For 17 crystals that contain rubidium, we calculated the band gap and density with LDA in CP2K, and the results are collected in the table below.

| crystal | structure | band gap (eV) | density (g/cm³) |
|---|---|---|---|
| RbKIBr | R3m | 3.74 | 3.554 |
| Rb2CdCl2F2 | P4/mmm | 3.19 | 3.706 |
| CsRbScTlCl6 | F-43m | 3.01 | 3.687 |
| Rb2LaAgCl6 | Fm-3m | 2.93 | 3.490 |
| RbGaO2 | Fd-3m | 2.53 | 4.358 |
| RbKAl2Br8 | Cmmm | 2.28 | 3.708 |
| RbLaSe2 | R-3m | 1.87 | 4.957 |
| RbScS2 | R-3m | 1.44 | 3.562 |
| Rb2Te | P6_3/mmc | 1.30 | 4.262 |
| RbBiS2 | R-3m | 1.21 | 5.458 |
| RbNiF3 | cubic perovskite | 1.06 | 5.398 |
| Rb2AgSbCl6 | Fm-3m | 0.85 | 3.650 |
| Rb2BiAsO6 | Fm-3m | 0.00 | 6.749 |
| RbBi2 | cubic Laves | 0.00 | 7.897 |
| RbMnP | P4/nmm | 0.00 | 3.757 |
| RbCu4S3 | P4/mmm | 0.00 | 5.390 |
| CsRbSnI6 | I-4m2 | 0.00 | 5.031 |

There is a clear tendency for the band gap to be smaller in crystals whose density is higher. One departure from this trend involves RbGaO2 and Rb2AgSbCl6: although the density of RbGaO2 is higher (4.358 g/cm³ versus 3.650 g/cm³), its band gap, 2.53 eV, is larger than that of Rb2AgSbCl6, 0.85 eV.

Similar densities do not guarantee similar band gaps: RbKIBr and RbScS2 have densities of 3.554 g/cm³ and 3.562 g/cm³ but band gaps of 3.74 eV and 1.44 eV. At 7.897 g/cm³, the density of RbBi2 is the highest in the table. That of Rb2LaAgCl6, 3.490 g/cm³, is the lowest. Averaged over the 3 crystals that contain bismuth, the density is 6.701 g/cm³. The remaining ones average 4.179 g/cm³.